We calculated the outward shift of the neighbours and maximum shift of a host atom of 9 point defects in crystals that contain gallium with PBE+D3(BJ), using GPAW, and list them in the following table.

<table>
<tr><th>crystal</th><th>crystal structure</th><th>defect</th><th>mean outward shift of neighbours (Å)</th><th>max. shift of a host atom (Å)</th></tr>
<tr><td>Ga2SeS</td><td>P3m1</td><td>Se-on-S antisite (site 2 of 4), cell of 48 atoms</td><td>0.1</td><td>0.056</td></tr>
<tr><td>Ga4TeSe2S</td><td>P3m1</td><td>Ga vacancy (site 2 of 4), cell of 31 atoms</td><td>−0.2</td><td>1.574</td></tr>
<tr><td>Ga4TeSeS2</td><td>P3m1</td><td>Ga vacancy (site 3 of 4), cell of 31 atoms</td><td>0.0</td><td>0.655</td></tr>
<tr><td>GaInS2</td><td>P-6m2</td><td>Ga-on-In antisite, cell of 32 atoms</td><td>−0.1</td><td>0.189</td></tr>
<tr><td>Ga3InSe4</td><td>P3m1</td><td>Ga vacancy (site 3 of 3), cell of 31 atoms</td><td>−0.4</td><td>0.842</td></tr>
<tr><td>Ga4TeSe3</td><td>P3m1</td><td>Se vacancy (site 2 of 3), cell of 31 atoms</td><td>−0.2</td><td>0.182</td></tr>
<tr><td>Ga3InTe2Se2</td><td>P3m1</td><td>Ga-on-Se antisite (site 2 of 2), cell of 32 atoms</td><td>−0.1</td><td>0.165</td></tr>
<tr><td>Ga2TeS</td><td>P-6m2</td><td>Ga-on-S antisite, +1.5% biaxial strain in the (0001) plane, cell of 32 atoms</td><td>0.0</td><td>0.125</td></tr>
<tr><td>GaAlP2</td><td>R3m</td><td>P-on-Al antisite, cell of 28 atoms</td><td>0.0</td><td>0.105</td></tr>
</table>

In most cases, the larger the maximum shift of a host atom, the smaller the outward shift of the neighbours. Compared with the Ga-on-Se antisite in Ga3InTe2Se2, the Ga vacancy in Ga4TeSeS2 has a larger maximum shift of a host atom (0.655 Å versus 0.165 Å) and yet a larger outward shift of the neighbours (0.0 Å versus −0.1 Å). The Ga vacancy in Ga4TeSe2S has the largest maximum shift of a host atom (1.574 Å) and the Se-on-S antisite in Ga2SeS the smallest maximum shift of a host atom (0.056 Å). The mean maximum shift of a host atom is 0.579 Å among the 6 crystals that contain selenium and 0.140 Å among the rest.